What follows is a table of 13 crystals of space group Cc with their bulk modulus and shear modulus. None of the values is measured. All were calculated at the PET-OMat-S level using UPET.

```
crystal   bulk modulus (GPa)  shear modulus (GPa)
Ge2SiN4                  205               116.12
MnFeP2                   173               114.73
Hf3MoN2                  202               103.86
YAlGaN3                  154                69.20
Ni3IrSi4                 176                69.10
WSnO5                     83                56.93
ZrHfSi3                  132                55.51
AlGa2As3                  62                39.38
AlInBSb3                  53                29.42
BeCd2Se3                  52                22.91
InCuSeS                   58                22.77
BaPI                      26                 9.09
HfAu2S3                    6                 4.52
```

The bulk modulus and the shear modulus tend to move together. A higher bulk modulus usually comes with a higher shear modulus, but not in every case. The tendency does not always hold. For Hf3MoN2 the bulk modulus is 202 GPa, for MnFeP2 it is 173 GPa. The shear modulus of Hf3MoN2 is 103.86 GPa, which is lower than the 114.73 GPa of MnFeP2. The 3 crystals that contain nitrogen have a mean shear modulus of 96.39 GPa, the others one of 42.44 GPa.